### Point defects in crystals that contain gallium: calculated gap between filled and empty levels and maximum atomic spin moment

For this exercise we took 9 point defects in crystals that contain gallium and calculated their gap between filled and empty levels and maximum atomic spin moment with r2SCAN, using GPAW. The results are in the table. All structures had been relaxed with PBE before we ran the calculations described here.

```
crystal     crystal structure                                      defect  gap between filled and empty levels (eV)  max. spin moment of an atom (μB)
Ga4InAs5                  R3m  As vacancy (site 2 of 5), cell of 29 atoms                                     0.000                             0.072
Al3GaAs3P                 R3m  As vacancy (site 2 of 3), cell of 31 atoms                                     0.000                             0.065
GaP               zinc blende                 P vacancy, cell of 31 atoms                                     0.000                             0.064
Al2Ga2As3P                 Cm  As vacancy (site 3 of 3), cell of 31 atoms                                     0.101                             0.092
GaInSe2                     –           Pb-doped, sheet, cell of 36 atoms                                     0.129                             0.169
GaTe                        –           Sb-doped, sheet, cell of 36 atoms                                     0.186                             0.148
GaAlP2                    R3m                Ga vacancy, cell of 27 atoms                                     0.203                             0.232
Ga3BAs4                 P-43m            H interstitial, cell of 33 atoms                                     0.245                             0.260
AlGa5N6                    Cm  Ga vacancy (site 4 of 5), cell of 35 atoms                                     0.263                             0.256
```

Next we compared the gap between filled and empty levels with the maximum atomic spin moment. Crystals with a larger gap between filled and empty levels mostly had a larger maximum atomic spin moment as well, though not in every case. The trend did not hold for every pair. Sb-doped GaTe had the larger gap between filled and empty levels (0.186 eV against 0.129 eV), yet its maximum atomic spin moment (0.148 μB) was smaller than that of Pb-doped GaInSe2 (0.169 μB).